This exercise uses calculated data for 7 crystals of space group P3m1. The table gives mean nearest-neighbour distance, elastic constant C11 and shear modulus, obtained with PET-OMAD-S in UPET 0.3.1.

```
crystal     mean nearest-neighbour distance (Å)  C11 (GPa)  shear modulus (GPa)
HfTaWN3                                  2.1783     466.84               106.31
AlGa5PN5                                 1.9654     259.27                80.27
Al2Ga4P3N3                               2.0631     180.97                55.34
AlGa5In2P8                               2.3906     127.44                38.52
GaIn3Sb4                                 2.7562      69.72                20.07
ZnHg3Se4                                 2.5727      70.56                15.52
InBiTe                                   3.0737      47.15                 5.17
```

A tendency appears when we sort by the mean nearest-neighbour distance. As the mean nearest-neighbour distance becomes larger, the elastic constant C11 mostly becomes lower. An exception to the trend: HfTaWN3 has a larger mean nearest-neighbour distance than AlGa5PN5 (2.1783 Å against 1.9654 Å), but a higher elastic constant C11 (466.84 GPa against 259.27 GPa). The largest mean nearest-neighbour distance in the table belongs to InBiTe, at 3.0737 Å. The smallest belongs to AlGa5PN5, at 1.9654 Å.